## Minimum optical phonon frequency, density and maximum zone-centre phonon frequency without LO shift of crystals of space group P-6m2

Listed are 19 crystals of space group P-6m2 with their minimum optical phonon frequency, density and maximum zone-centre phonon frequency without LO shift, as calculated with MACE-MPA-0 in MACE 0.3.16.

```
crystal,min. optical phonon at Γ (cm⁻¹),density (g/cm³),"max. phonon at Γ, no LO shift (cm⁻¹)"
In6CS,-159.29,5.54,568.8
Al4AsPTe3,-130.95,4.09,350.5
Ni3Cu3Sn2,84.47,9.19,211.8
ZnHgS2,-187.01,5.84,258.4
MnFe2Pd,74.02,9.07,215.8
TaMnFe4,86.89,10.15,294.3
Cd2AsI,21.20,6.21,133.2
CoIrRu2,112.71,14.04,249.4
Ag2SnPbO4,-49.01,7.17,546.0
NiCu2Se3,-96.96,5.95,252.0
Sc2TiN2O2,-159.17,3.93,754.2
Sc5InN6,104.01,4.30,620.1
Ni2Pd2SiGe,-80.84,9.10,295.7
YAgO2,63.67,5.83,396.1
Na4SrCO,-104.28,2.24,390.8
CaMg4Zr,74.19,2.50,304.6
Fe3Ni3Sn2,84.84,8.85,218.9
MnFe2Pt,62.70,11.81,199.5
La2ScAlO6,-162.65,5.09,819.3
```

Crystals with a higher density generally have a lower maximum zone-centre phonon frequency without LO shift. The tendency does not hold for TaMnFe4 and Cd2AsI: the density of TaMnFe4 is higher (10.15 g/cm³ against 6.21 g/cm³), while its maximum zone-centre phonon frequency without LO shift is higher (294.3 cm⁻¹ against 133.2 cm⁻¹). In the table, negative phonon frequencies denote imaginary frequencies, which indicate that the structure is not stable in this form.